Crystals that contain silver: maximum atomic spin moment, band gap on the k-point mesh and formation energy

Using VASP, the maximum atomic spin moment, band gap on the k-point mesh and formation energy were calculated at the PBE+U level for 6 crystals that contain silver, and the values are summarised in the following table. Zero stands for any gap under 0.1 eV.

```
crystal       structure  max. spin moment of an atom (μB)  gap on the k-point mesh (eV)  formation energy (eV/atom)
GdCu5Ag            R-3m                              6.94                           0.0                       -0.15
EuAg4C4          P4_2/n                              6.74                           0.0                        0.59
Eu3Ag8Pd12P6      Fm-3m                              6.74                           0.0                       -0.35
NbCr3Ag2O8         R-3m                              3.00                           1.3                       -2.01
V3GaAg2O8          C2/m                              1.91                           0.7                       -1.90
V3AlAgO8             Cm                              1.10                           0.9                       -2.37
```

In general, the band gap on the k-point mesh tends to be smaller where the formation energy is higher. The comparison of NbCr3Ag2O8 with V3AlAgO8 runs counter to this trend. Although NbCr3Ag2O8 has the higher formation energy of the two (-2.01 eV/atom against -2.37 eV/atom), its band gap on the k-point mesh is larger (1.3 eV against 0.9 eV).

The mean formation energy is -2.09 eV/atom for the 3 crystals that contain oxygen and 0.03 eV/atom for those that do not. EuAg4C4 shows the highest formation energy (0.59 eV/atom) and V3AlAgO8 the lowest (-2.37 eV/atom).

These calculations cannot establish whether every crystal considered here can actually be synthesised. Some are known only as hypothetical structures.